The minimum direct gap and effective electron mass below are computed values. We got them with vdW-DF-cx in SIESTA, for 7 crystals of space group C2/m. The geometries here were relaxed with PBEsol first. These calculations used them as they were. Everything is calculated except the mean atomic mass. That one you read off the formula.

| crystal | minimum direct gap (eV) | mean atomic mass (u) | electron mass (mₑ) |
|---|---|---|---|
| TiO2 | 2.985 | 27 | 1.98 |
| ScIn2Cu3O6 | 1.249 | 47 | 0.57 |
| AlIn3Cu4O8 | 0.745 | 47 | 0.47 |
| Al4GeO8 | 3.810 | 24 | 0.41 |
| SiGeO4 | 2.781 | 27 | 0.37 |
| Ag5BrCl4 | 1.233 | 76 | 0.25 |
| YSc2GaN4 | 0.422 | 38 | 0.23 |

- The mean atomic mass and the minimum direct gap mostly pull in opposite directions. The crystals with the higher mean atomic mass tend to have the smaller minimum direct gap.
- But look at Ag5BrCl4 and YSc2GaN4. Ag5BrCl4 has the higher mean atomic mass, 76 u against 38 u. Yet its minimum direct gap is larger: 1.233 eV against 0.422 eV.
- For the minimum direct gap, the two ends are Al4GeO8 at 3.810 eV and YSc2GaN4 at 0.422 eV.